Maximum atomic spin moment, substitution energy and gap between filled and empty levels in point defects in crystals that contain oxygen

Here we collect the maximum atomic spin moment, substitution energy and gap between filled and empty levels of 11 point defects in crystals that contain oxygen. The values come from calculations with PBEsol, run in CP2K 2026.2.

| crystal | crystal structure | defect | max. spin moment of an atom (μB) | substitution energy (eV) | gap between filled and empty levels (eV) |
|---|---|---|---|---|---|
| SiGeSn2O8 | C2 | Sb-doped, cell of 24 atoms | 0.361 | 1.439 | 0.257 |
| NaLiNb2O6 | R3 | Hg-doped, cell of 40 atoms | 0.667 | 4.546 | 0.239 |
| NiO | R-3m | Rh-doped, cell of 28 atoms | 1.314 | 1.966 | 0.000 |
| AlGaIn2O6 | Cm | Cd-doped, cell of 30 atoms | 0.223 | 2.653 | 0.000 |
| SrO2 | Cmcm | Sc-doped, cell of 48 atoms | 0.667 | -1.229 | 0.595 |
| Y2Si2O7 | C2/m | Bi-doped, cell of 33 atoms | 0.329 | 7.997 | 0.612 |
| Y2O3 | Ia-3 | Au-doped, cell of 40 atoms | 0.771 | 10.508 | 0.698 |
| ZrSiO4 | I4_1/a | V-doped, cell of 24 atoms | 1.130 | 5.224 | 0.572 |
| Na14Mn2O9 | P-3 | P-doped, cell of 25 atoms | 4.207 | 4.094 | 0.000 |
| HfGeO4 | I4_1/a | Sb-doped, cell of 24 atoms | 0.483 | 3.267 | 0.044 |
| ZnCdSn2O6 | R3 | Bi-doped, cell of 40 atoms | 0.199 | 2.398 | 0.000 |

The maximum atomic spin moment is largest for P-doped Na14Mn2O9, at 4.207 μB. It is smallest for Bi-doped ZnCdSn2O6, at 0.199 μB. Knowing the maximum atomic spin moment of a crystal here says little about its substitution energy.

The defects are neutral. Their energies are for atoms exchanged with the pure elements.